Each of the 11 films that contain manganese in the table was calculated with RPBE in SIESTA, and the table gives the resulting density of states near the Fermi level and maximum atomic spin moment. All crystals were first relaxed with PBE, and the calculations were then performed on the relaxed structures.

```
crystal          crystal structure                     film  DOS within 0.2 eV of the Fermi level (states/eV per atom)  max. spin moment of an atom (μB)
Ti2MnCo(110)                P4/mmm                    8.4 Å                                                      0.783                              2.44
CaMnSi(100)                 P4/nmm                    7.9 Å                                                      0.584                              2.76
YMnAs2(100)                 P4/nmm                    7.7 Å                                                      0.542                              2.95
MnSi(001)                    P2_13                    4.5 Å                                                      0.609                              2.99
LaMnSi2(001)                  Cmcm                    8.1 Å                                                      0.638                              3.12
MnBe3B2(111)                     –  11 Å, Mn at the surface                                                      0.514                              3.14
MnFeCo5(100)                     –   8 Å, Mn at the surface                                                      1.098                              3.89
MnNi2Sn(110)               Heusler                    8.6 Å                                                      0.643                              4.12
Mn3CdTe4(10-10)              P-3m1                    7.3 Å                                                      0.620                              4.19
MnPt3(111)              Cu3Au type                    6.8 Å                                                      1.022                              4.31
MnZnPd2(110)                  Pmmm                    6.7 Å                                                      0.389                              4.32
```

The density of states near the Fermi level ranges from 0.389 states/eV per atom for MnZnPd2(110) to 1.098 states/eV per atom for MnFeCo5(100). Sorting the crystals by maximum atomic spin moment does not bring any clear order into their densities of states near the Fermi level.